### Density, mean nearest-neighbour distance and formation energy of crystals that contain zinc

The density, mean nearest-neighbour distance and formation energy of 10 crystals that contain zinc are tabulated below. I obtained them from calculations with PET-OMAD-S, carried out in UPET 0.3.1.

| crystal | density (g/cm³) | mean nearest-neighbour distance (Å) | formation energy (eV/atom) |
|---|---|---|---|
| ZnGa4As4S (R3m) | 5.1 | 2.4053 | -0.39 |
| Mg2ZnGeS4 (P4mm) | 3.8 | 2.5583 | -0.94 |
| Na2Zn2S3 (P2_1/c) | 3.1 | 2.4318 | -0.91 |
| ZnCdSnTe3 (P3m1) | 5.4 | 2.7766 | -0.22 |
| Mg5ZnSeS5 (P2) | 2.6 | 2.4112 | -1.28 |
| Sr3Zn6SbAs5 (P31m) | 5.6 | 2.6419 | -0.62 |
| Zn4CdTe5 (I-4m2) | 5.8 | 2.6514 | -0.39 |
| MgZn3S4 (P3m1) | 3.6 | 2.3328 | -0.96 |
| Zn8Hg2Te4SeS5 (R3m) | 5.8 | 2.4346 | -0.49 |
| La2ZnGaAg4 (R-3m) | 8.1 | 2.7732 | -0.17 |

Of all entries, La2ZnGaAg4 shows the highest formation energy (-0.17 eV/atom), while Mg5ZnSeS5 shows the lowest formation energy (-1.28 eV/atom). Crystals with a higher density tend to have a higher formation energy as well, though not in every case. Not every crystal fits. Compared with ZnCdSnTe3, Zn8Hg2Te4SeS5 has a higher density (5.8 g/cm³ versus 5.4 g/cm³) but a lower formation energy (-0.49 eV/atom versus -0.22 eV/atom). Taking only the 3 crystals that contain magnesium, I get a mean formation energy of -1.06 eV/atom, compared with -0.46 eV/atom for all other entries.

These calculations do not show whether all of these crystals can be made. Some of them exist only on paper.